## Calculated mean nearest-neighbour distance and work function for a set of films that contain gallium

For 13 films that contain gallium, the mean nearest-neighbour distance and work function were computed with PBEsol in VASP 6.6.1. The table shows them.

| crystal | crystal structure | film | mean nearest-neighbour distance (Å) | work function (eV) |
|---|---|---|---|---|
| CaGa(100) | Cmcm | 5.9 Å | 2.8271 | 3.0 |
| Ba3GaPt2Si3(001) | – | 10 Å, Ga at the surface | 2.6308 | 3.1 |
| Li2GaIr(110) | F-43m | 8.4 Å | 2.5010 | 3.7 |
| GaIn2(010) | Fmmm | 9.5 Å | 3.0223 | 4.0 |
| Li3Al2Ga2Cu(110) | – | 9 Å, Cu at the surface | 2.6114 | 4.0 |
| HfGa2(001) | I4_1/amd | 6.3 Å | 2.7846 | 4.1 |
| GaN(11-20) | R-3m | 4.7 Å | 1.6584 | 4.3 |
| GaAlN2(11-20) | R-3m | 7.3 Å | 1.9797 | 4.7 |
| AlGaInN3(11-20) | P3m1 | 4.6 Å | 2.0593 | 4.7 |
| BeGaFe2Ni2Si2(110) | – | 8 Å, Ga at the surface | 2.3005 | 4.7 |
| AlGaNi2(110) | – | 8 Å, Ga at the surface | 2.4353 | 4.8 |
| GaSbP6(11-20) | R3m | 14.5 Å | 2.2978 | 4.9 |
| V4GaS8(001) | F-43m | 9.5 Å | 2.2547 | 5.1 |

The mean nearest-neighbour distance and the work function mostly run opposite: where the mean nearest-neighbour distance is larger, the work function tends to be smaller. AlGaNi2(110) and GaN(11-20) go against this. The mean nearest-neighbour distance of AlGaNi2(110) is larger (2.4353 Å against 1.6584 Å), but its work function is larger (4.8 eV against 4.3 eV).